# Calculated formation energy, density, mean nearest-neighbour distance and density of states at the Fermi level of crystals that contain tellurium

The table below lists the formation energy, density, mean nearest-neighbour distance and density of states at the Fermi level of 6 crystals that contain tellurium, as calculated with PBE+D3(BJ) in VASP.

```
crystal    structure  formation energy (eV/atom)  density (g/cm³)  mean nearest-neighbour distance (Å)  DOS at the Fermi level (states/eV per atom)
Sc4Te3Se3         Cm                     −1.3138              5.7                                2.774                                          0.2
Ti2TeSe3        P3m1                     −0.8883              5.7                                2.592                                          0.5
GaTlTeS          R3m                     −0.2014              6.4                                2.604                                          0.2
MoSnTeSe3       P3m1                     −0.2902              6.8                                2.747                                          0.3
PtTeS          P-6m2                      0.0019              9.5                                2.593                                          0.6
PtTeSe          P3m1                     −0.3840             10.2                                2.610                                          0.4
```

Crystals with a larger mean nearest-neighbour distance tend to have a lower density of states at the Fermi level, although the relation is not strict. The comparison of MoSnTeSe3 with GaTlTeS runs against this tendency. Although the mean nearest-neighbour distance of MoSnTeSe3 is larger, at 2.747 Å compared with 2.604 Å, its density of states at the Fermi level of 0.3 states/eV per atom is higher than the 0.2 states/eV per atom of GaTlTeS. GaTlTeS and PtTeSe show that a similar mean nearest-neighbour distance need not imply a similar density of states at the Fermi level: their mean nearest-neighbour distances are 2.604 Å and 2.610 Å, their densities of states at the Fermi level 0.2 states/eV per atom and 0.4 states/eV per atom. The values of mean nearest-neighbour distance are bounded by those of Sc4Te3Se3 and Ti2TeSe3, at 2.774 Å and 2.592 Å respectively.